**Values of defect formation energy, outward shift of the neighbours and maximum shift of a host atom across point defects in crystals that contain strontium**

For 11 point defects in crystals that contain strontium, the defect formation energy, outward shift of the neighbours and maximum shift of a host atom were calculated with MACE-MPA-0 using MACE and are given below.

```
crystal     crystal structure                                                                  defect  defect formation energy (eV)  mean outward shift of neighbours (Å)  max. shift of a host atom (Å)
Sr2CaO3                 P-3m1  Ca vacancy, −2.4% biaxial strain in the (0001) plane, cell of 23 atoms                           7.7                                   0.2                          0.204
SrSiO3       cubic perovskite                                            Si vacancy, cell of 39 atoms                          10.4                                   0.2                          0.202
SrAl2             cubic Laves                                            Al vacancy, cell of 47 atoms                           0.9                                   0.1                          0.114
Sr2ZrTiO6                I4/m                               O vacancy (6-fold site), cell of 29 atoms                           5.7                                   0.1                          0.120
Sr3PbO                  Pm-3m                                            Pb vacancy, cell of 39 atoms                           3.2                                   0.1                          0.087
SrGa2H2                 P-3m1                                            Sr vacancy, cell of 39 atoms                           2.8                                   0.1                          0.078
Sr3Ti2NbO9             P4/mmm                              Sr vacancy (site 2 of 2), cell of 29 atoms                           3.8                                   0.1                          0.153
Sr2CaTa3O9             P4/mmm                                     Ca-on-Sr antisite, cell of 30 atoms                           0.3                                   0.0                          0.399
Sr2NbRuO6                I4/m                               O vacancy (6-fold site), cell of 29 atoms                           4.6                                   0.0                          0.147
SrAg2Ge2               I4/mmm                                            Ag vacancy, cell of 24 atoms                           0.7                                  -0.1                          0.101
Ba2Sr7                  P-3m1                    Sr vacancy (next to 3 Ba and 5 Sr), cell of 35 atoms                           0.7                                  -0.2                          0.207
```

Knowing the outward shift of the neighbours of a crystal in this table says little about its maximum shift of a host atom.

All defects are neutral, and their energies refer to atoms exchanged with the pure elements.